UPET calculations with PET-OMAD-S give the Young's modulus and maximum zone-centre phonon frequency without LO shift listed here for 8 crystals that contain gallium.

| crystal | structure | Young's modulus (GPa) | max. phonon at Γ, no LO shift (cm⁻¹) |
|---|---|---|---|
| YGa2N3 | P-3m1 | 202.26 | 596 |
| Sc2Al2GaN5 | R3m | 177.08 | 775 |
| AlGa6As5N2 | Cm | 116.97 | 621 |
| Al2Ga2SbN3 | Cm | 106.08 | 850 |
| Ga4InP5 | Imm2 | 101.72 | 371 |
| Al2GaSbAs2 | P3m1 | 82.85 | 355 |
| Ga2InAs3 | P3m1 | 78.11 | 248 |
| GaIn3Sb3N | Pmm2 | 54.28 | 348 |

Maximum zone-centre phonon frequency without LO shift ranges from 248 cm⁻¹ for Ga2InAs3 to 850 cm⁻¹ for Al2Ga2SbN3. A higher maximum zone-centre phonon frequency without LO shift is mostly found in crystals whose Young's modulus is higher. An exception: YGa2N3 has a higher Young's modulus than Al2Ga2SbN3 (202.26 GPa against 106.08 GPa), while its maximum zone-centre phonon frequency without LO shift is lower (596 cm⁻¹ against 850 cm⁻¹).